For 7 crystals that contain tin, the Fermi velocity and mean nearest-neighbour distance were calculated with PBEsol, using GPAW. The values are given in the table below.

```
crystal,structure,mean Fermi velocity (×10⁵ m/s),mean nearest-neighbour distance (Å)
Rh2IrSn,I4/mmm,2.2,2.757
LuZnSn,half-Heusler,6.5,2.780
CuAgAuSn,F-43m,11.0,2.811
MnRh2Sn,Heusler,4.1,2.693
CoNiSn2,P-3m1,5.6,2.555
GeSnSb2,R3m,7.3,2.761
AuSn2Bi,P-3m1,9.5,2.927
```

The smallest mean nearest-neighbour distance is obtained for CoNiSn2, with 2.555 Å, and the largest for AuSn2Bi, with 2.927 Å. As a rule, the crystals with the higher Fermi velocity are also those with the larger mean nearest-neighbour distance. An exception is found in CoNiSn2 and Rh2IrSn: CoNiSn2 has the higher Fermi velocity of the two (5.6 ×10⁵ m/s against 2.2 ×10⁵ m/s), yet its mean nearest-neighbour distance is smaller than that of Rh2IrSn (2.555 Å against 2.757 Å).